## Density, band gap and volume per atom computed for a set of crystals that contain oxygen

The table lists the density, band gap and volume per atom of 10 crystals that contain oxygen, calculated with PBE in the unnamed code. With PBE, calculated band gaps usually came out smaller than measured values.

| crystal | structure | density (g/cm³) | band gap (eV) | volume per atom (Å³) |
|---|---|---|---|---|
| Zn7BeO8 | Cm | 5.35 | 1.1 | 11.5 |
| PbHNO4 | P2_1/m | 4.50 | 3.1 | 15.1 |
| TlO2 | cubic Laves | 9.50 | 0.0 | 13.8 |
| Mg7O | P6/mmm | 1.82 | 0.0 | 21.2 |
| La3YO6 | P3m1 | 6.27 | 3.9 | 15.9 |
| AsO | Pbcm | 4.05 | 0.0 | 18.6 |
| CaO | P3_212 | 2.71 | 2.2 | 17.2 |
| CaO | Fddd | 1.96 | 2.4 | 23.8 |
| Zn6O | R-3m | 6.74 | 0.0 | 14.4 |
| Sr2SO | R-3m | 4.16 | 2.5 | 22.3 |

No clear relation between band gap and volume per atom was seen in this table.